**Crystals of space group Pmm2: density and bulk modulus**

SevenNet 0.13.0 calculations with SevenNet-l3i5 gave the density and bulk modulus of the 13 crystals of space group Pmm2 set out in the table.

| crystal | density (g/cm³) | bulk modulus (GPa) |
|---|---|---|
| TaWCN | 15.17 | 308.5 |
| MnBeSeS | 3.63 | 76.7 |
| WMoN2 | 12.30 | 340.4 |
| Zr2HfTiN4 | 8.34 | 250.7 |
| La2MnCoSiGe | 6.62 | 57.1 |
| Cu5PdSn2 | 9.29 | 114.3 |
| ZrTaNb2N4 | 9.56 | 292.7 |
| TaNbNi6 | 10.52 | 205.8 |
| HfTiW2Si4 | 9.32 | 140.5 |
| Zn4Te3S | 5.19 | 49.4 |
| Al2In2Sb3As | 4.79 | 44.7 |
| Al3InSb2As2 | 4.29 | 53.4 |
| BaCaZr2O6 | 5.01 | 125.0 |

The bulk modulus is highest for WMoN2 (340.4 GPa) and lowest for Al2In2Sb3As (44.7 GPa). Where the density is higher, the bulk modulus is mostly higher as well, though not in every case.

It does not hold for Zn4Te3S against MnBeSeS: density 5.19 g/cm³ against 3.63 g/cm³, but bulk modulus 49.4 GPa against 76.7 GPa, so the bulk modulus of Zn4Te3S is lower. Another pair that goes against the trend is La2MnCoSiGe and BaCaZr2O6. The density of La2MnCoSiGe is higher (6.62 g/cm³ vs 5.01 g/cm³), but its bulk modulus of 57.1 GPa is lower than the 125.0 GPa of BaCaZr2O6. Mean bulk modulus: 298.1 GPa for the 4 crystals that contain nitrogen, 96.3 GPa for all the others.